A comparison of defect formation energy, maximum shift of a host atom and outward shift of the neighbours among point defects in crystals that contain antimony

The following table summarises calculated defect formation energy, maximum shift of a host atom and outward shift of the neighbours for 12 point defects in crystals that contain antimony, obtained with PET-OMat-S+D3(BJ) in UPET 0.3.1.

| crystal | crystal structure | defect | defect formation energy (eV) | max. shift of a host atom (Å) | mean outward shift of neighbours (Å) |
|---|---|---|---|---|---|
| Sb2Te2Se | R3m | Sb-on-Te antisite (3-fold site), cell of 35 atoms | 0.357 | 0.12 | -0.11 |
| Sb2S3 | R-3m | Sb vacancy, +1.5% biaxial strain in the (0001) plane, cell of 34 atoms | 0.648 | 0.15 | 0.08 |
| Bi5SbTe8Se | Cm | Te-on-Bi antisite (site 4 of 5), cell of 30 atoms | 0.823 | 0.12 | -0.03 |
| MgZnGe2Sb4 | I-4 | Sb-on-Zn antisite, cell of 32 atoms | 1.331 | 0.29 | 0.29 |
| Bi5SbTe6 | P3m1 | Bi vacancy (site 2 of 5), cell of 35 atoms | 1.342 | 0.16 | -0.03 |
| ScSb3Te6 | R3m | Te vacancy (site 4 of 6), cell of 29 atoms | 1.362 | 0.20 | -0.17 |
| BiSb3Te5S | Cm | Te vacancy (site 2 of 5), cell of 29 atoms | 1.415 | 0.17 | -0.08 |
| BiSb3Te3Se3 | Cm | Sb vacancy (next to 4 Se and 2 Te), cell of 29 atoms | 1.486 | 0.35 | 0.06 |
| Sb2Te3 | – | Te vacancy (6-fold site), sheet, cell of 44 atoms | 1.767 | 0.23 | -0.19 |
| BiSb3Te4S2 | R3m | Sb vacancy (site 2 of 3), cell of 29 atoms | 1.855 | 0.19 | -0.12 |
| Al3In2Sb5 | R3m | In vacancy (site 1 of 2), cell of 29 atoms | 1.873 | 0.57 | -0.52 |
| BiSbS3 | P2_1/m | Sb vacancy, cell of 29 atoms | 2.604 | 0.26 | 0.08 |

The 8 crystals that contain tellurium have a mean maximum shift of a host atom of 0.19 Å, while the mean for the remaining crystals is 0.32 Å. On the whole, the defect formation energy follows the maximum shift of a host atom, with crystals of larger maximum shift of a host atom mostly showing a higher defect formation energy. The trend does not hold for every pair. For the Sb-on-Zn antisite in MgZnGe2Sb4 the maximum shift of a host atom is 0.29 Å, larger than the 0.19 Å of the Sb vacancy in BiSb3Te4S2, but the defect formation energy of the Sb-on-Zn antisite in MgZnGe2Sb4 is 1.331 eV, which is lower than the 1.855 eV found for the Sb vacancy in BiSb3Te4S2.

The energies listed are for neutral defects, where atoms are exchanged with the pure elements.